For 9 crystals of space group R-3m, the table lists volume per atom, elastic constant C11 and density. These are calculated values, obtained with PET-OMat-S in UPET 0.3.1.

| crystal | volume per atom (Å³) | C11 (GPa) | density (g/cm³) |
|---|---|---|---|
| ZrCdBi2 | 28.69 | 57.0 | 9.0 |
| Ti2Fe4PbC | 12.97 | 180.1 | 8.6 |
| CdSnSeS | 24.41 | 87.9 | 5.8 |
| Y4MgScOs2 | 22.47 | 102.7 | 7.4 |
| Ta4W3 | 17.81 | 258.9 | 17.0 |
| InAgS2 | 20.32 | 115.4 | 5.9 |
| Zr2Hf3N5 | 11.85 | 415.3 | 11.0 |
| Zr2FeNi3 | 14.09 | 192.5 | 8.1 |
| NbInS4 | 21.03 | 197.6 | 4.4 |

Broadly, the higher the elastic constant C11, the smaller the volume per atom, though the rule is not strict. There are exceptions, such as Ta4W3 compared with Ti2Fe4PbC. The elastic constant C11 is higher for Ta4W3, at 258.9 GPa rather than 180.1 GPa, and yet the volume per atom is larger, at 17.81 Å³ rather than 12.97 Å³. The elastic constant C11 is highest for Zr2Hf3N5, at 415.3 GPa, and lowest for ZrCdBi2, at 57.0 GPa.